Table of ionisation energy, electron affinity and band gap for films with (010) faces

The table contains 12 films with (010) faces together with their ionisation energy, electron affinity and band gap, which were calculated with r2SCAN in VASP. For the geometry, structures that had previously been relaxed with PBE were used.

| crystal | crystal structure | film | ionisation energy (eV) | electron affinity (eV) | band gap (eV) |
|---|---|---|---|---|---|
| Sn2Sb2Se5(010) | Cm | 11.8 Å | 4.9 | 3.75 | 1.13 |
| CuSbSe2(010) | Pnma | 6.1 Å | 5.1 | 4.22 | 0.91 |
| GaInN2(010) | Cm | 5.1 Å | 5.5 | 4.69 | 0.83 |
| AlIn2As2P(010) | Cm | 4.2 Å | 5.6 | 3.53 | 2.10 |
| TiVO4(010) | Cmmm | 6.6 Å | 5.7 | 5.36 | 0.39 |
| AlGaInP3(010) | Imm2 | 4.0 Å | 5.7 | 3.75 | 2.00 |
| Pb2O3(010) | P2_1/c | 5.8 Å | 5.9 | 4.42 | 1.50 |
| GaAlN2(010) | Cm | 7.9 Å | 6.0 | 3.41 | 2.54 |
| BiSI(010) | Pnma | 8.3 Å | 6.2 | 3.79 | 2.44 |
| LaBO3(010) | P2_1/m | 10.3 Å | 6.7 | 2.34 | 4.33 |
| NbAlO4(010) | Cmmm | 13.2 Å | 7.4 | 5.36 | 2.06 |
| MgHf2O5(010) | Cmcm | 10.4 Å | 7.5 | 3.35 | 4.11 |

I found that a larger electron affinity usually went together with a smaller band gap. The trend was broken by NbAlO4(010) and CuSbSe2(010): although the electron affinity of NbAlO4(010) (5.36 eV) was larger than that of CuSbSe2(010) (4.22 eV), its band gap (2.06 eV) was larger than that of CuSbSe2(010) (0.91 eV).